Calculations with PBE+D3(BJ) in GPAW 26.7.0 supplied the maximum atomic spin moment and volume per atom shown below for 6 crystals of four elements. Unlike the other columns, the mean atomic mass comes from the formula rather than from the calculations.

| crystal | structure | max. spin moment of an atom (μB) | volume per atom (Å³) | mean atomic mass (u) |
|---|---|---|---|---|
| MgCuPI | R3m | 0.1 | 22.1 | 61.43 |
| VMoTe3S | P3m1 | 0.7 | 22.0 | 93.63 |
| V2Mo2TeS7 | P3m1 | 0.7 | 17.6 | 53.82 |
| NbVW2S8 | P3m1 | 0.8 | 17.5 | 64.00 |
| VSbAs2I2 | P-6m2 | 1.0 | 26.9 | 96.06 |
| Cr2SiGeTe6 | R3 | 2.8 | 26.3 | 97.03 |

- At one end of the range stands VSbAs2I2, with a volume per atom of 26.9 Å³. At the other stands NbVW2S8, with 17.5 Å³.
- Crystals with a larger volume per atom tend to have a higher mean atomic mass as well, although the relation is not strict.
- Compared with VMoTe3S, MgCuPI has the larger volume per atom (22.1 Å³ against 22.0 Å³) and yet the lower mean atomic mass (61.43 u against 93.63 u).
- Splitting the table gives a mean volume per atom of 19.0 Å³ for the 3 crystals that contain sulfur and of 25.1 Å³ for all others.
- Although the volume per atom of MgCuPI (22.1 Å³) is close to that of VMoTe3S (22.0 Å³), the mean atomic mass is 61.43 u for the one and 93.63 u for the other.